## Tin-doped crystals: calculated change in volume per atom, maximum gap near the Fermi level, substitution energy and distance to the site's neighbours

This table holds calculated values, not measured ones: the change in volume per atom, maximum gap near the Fermi level, substitution energy and distance to the site's neighbours of 15 tin-doped crystals, obtained with PBEsol in Quantum ESPRESSO.

| crystal | crystal structure | defect | change in volume (%) | max. gap near the Fermi level (eV) | substitution energy (eV) | mean distance to neighbours (Å) |
|---|---|---|---|---|---|---|
| BaAl2Si2O8 | P-3 | Sn-doped, cell of 39 atoms | 2.84 | 4.005 | 5.338 | 1.930 |
| Si3GeO8 | C2 | Sn-doped, cell of 24 atoms | 3.75 | 3.875 | 4.785 | 1.929 |
| NbPO5 | P4/nmm | Sn-doped, cell of 28 atoms | -0.09 | 3.105 | 6.331 | 2.037 |
| GaAlN2 | P3m1 | Sn-doped, cell of 32 atoms | 2.95 | 2.125 | 3.348 | 2.101 |
| SrTiO3 | I4/mcm | Sn-doped, cell of 40 atoms | 1.51 | 2.052 | 4.896 | 2.032 |
| AlGa2N3 | I-4m2 | Sn-doped, cell of 30 atoms | 3.58 | 1.859 | 4.680 | 2.097 |
| Al2GaP3 | C222 | Sn-doped, cell of 24 atoms | 1.89 | 1.432 | 1.953 | 2.536 |
| Sc2AlInN4 | Pmm2 | Sn-doped, cell of 32 atoms | 1.92 | 1.248 | 3.449 | 2.237 |
| YScAl2N4 | P2/m | Sn-doped, cell of 32 atoms | 0.20 | 0.930 | 5.247 | 2.238 |
| AlGaIn2N4 | I-4 | Sn-doped, cell of 32 atoms | 0.76 | 0.825 | 0.801 | 2.118 |
| Al3Ga3As4P2 | P3m1 | Sn-doped, cell of 36 atoms | 1.77 | 0.805 | 1.414 | 2.592 |
| YSc2InN4 | I-4m2 | Sn-doped, −0.75% biaxial strain in the (001) plane, cell of 40 atoms | -0.30 | 0.718 | 0.626 | 2.280 |
| Al2In3P5 | R3m | Sn-doped, cell of 30 atoms | 1.67 | 0.657 | 1.490 | 2.627 |
| Al2InAs3 | P3m1 | Sn-doped, −1% biaxial strain in the (0001) plane, cell of 24 atoms | 1.33 | 0.269 | 1.470 | 2.642 |
| Ga2InN3 | P6_3mc | Sn-doped, cell of 36 atoms | 2.40 | 0.245 | 1.921 | 2.118 |

I find the largest distance to the site's neighbours for Sn-doped Al2InAs3, 2.642 Å, and the smallest for Sn-doped Si3GeO8, 1.929 Å. As a tendency, the maximum gap near the Fermi level falls as the distance to the site's neighbours rises in this table. Sn-doped Al2GaP3 and Sn-doped Ga2InN3 go against this: with 2.536 Å against 2.118 Å, Sn-doped Al2GaP3 has the larger distance to the site's neighbours, while its maximum gap near the Fermi level (1.432 eV) is larger than that of Sn-doped Ga2InN3 (0.245 eV). A similar distance to the site's neighbours does not guarantee a similar maximum gap near the Fermi level. Sn-doped AlGa2N3 has 2.097 Å and Sn-doped Ga2InN3 has 2.118 Å, but their maximum gaps near the Fermi level are 1.859 eV and 0.245 eV. The 4 crystals that contain oxygen have a mean distance to the site's neighbours of 1.982 Å, the others one of 2.326 Å. The defects are neutral, and their energies are for atoms exchanged with the pure elements.